**Calculated minimum direct gap and density for crystals that contain oxygen**

Here are 9 crystals that contain oxygen with their minimum direct gap and density. These values come from PBEsol calculations run in VASP 6.6.1. Unlike the other columns, the mean atomic mass is simply worked out from the formula.

```
crystal     structure  mean atomic mass (u)  minimum direct gap (eV)  density (g/cm³)
KNaTiO3          C2/c                    26                    3.684            3.073
K3VO4           I-42m                    29                    3.766            2.421
Li2Nb2S3O3         R3                    34                    1.018            3.908
SrCaSn2O6       I-42m                    46                    2.041            5.933
LaTiNO2          Imma                    47                    0.962            6.441
La2YAlO6          R-3                    49                    4.339            6.322
MgCdSnO3         P3m1                    51                    0.680            5.487
Ca2TaBiO6        I4/m                    57                    2.394            6.726
MgZnIr4O8       F-43m                    70                    0.665           10.136
```

The highest density in the table belongs to MgZnIr4O8 (10.136 g/cm³). The lowest belongs to K3VO4 (2.421 g/cm³). Looking down the columns, crystals with a higher mean atomic mass usually also show a higher density. MgCdSnO3 and LaTiNO2 go against the trend. The mean atomic mass is higher for MgCdSnO3 (51 u versus 47 u), but the density of MgCdSnO3 (5.487 g/cm³) is lower than that of LaTiNO2 (6.441 g/cm³). Why is MgCdSnO3 less dense than LaTiNO2 when its atoms are heavier? Each atom takes up more space, 15.3 Å³ against 12.0 Å³, and that more than makes up for the extra mass.